### Refractive index and minimum direct gap of crystals of three elements

For 9 crystals of three elements, we calculated the refractive index and minimum direct gap with r2SCAN, using the unnamed code. The results are collected in the table below. The crystal structures had been relaxed with PBEsol before these calculations. The column for the mean atomic mass is derived from the formula rather than from the calculations.

```
crystal            long-wavelength refractive index  mean atomic mass (u)  minimum direct gap (eV)
VCu3S4 (P-43m)                                 2.65                    46                    1.564
ScTlS2 (P6_3/mmc)                              2.87                    78                    1.882
MgZnTe2 (P-4m2)                                2.50                    86                    2.157
MgZnO2 (P-4m2)                                 1.86                    30                    2.509
TiSn3O8 (I-42m)                                2.26                    44                    2.678
AlCuO2 (R-3m)                                  2.29                    31                    2.869
Li3SbO4 (I4/mmm)                               1.94                    26                    2.916
MgGeN2 (R-3m)                                  2.40                    31                    3.469
Hf3TiO8 (I-42m)                                2.24                    59                    3.975
```

Crystals with a higher refractive index tend to have a higher mean atomic mass as well, although the trend is not strict. MgGeN2 runs against this trend. Its refractive index is higher than that of Hf3TiO8 (2.40 against 2.24), yet its mean atomic mass is lower (31 u against 59 u).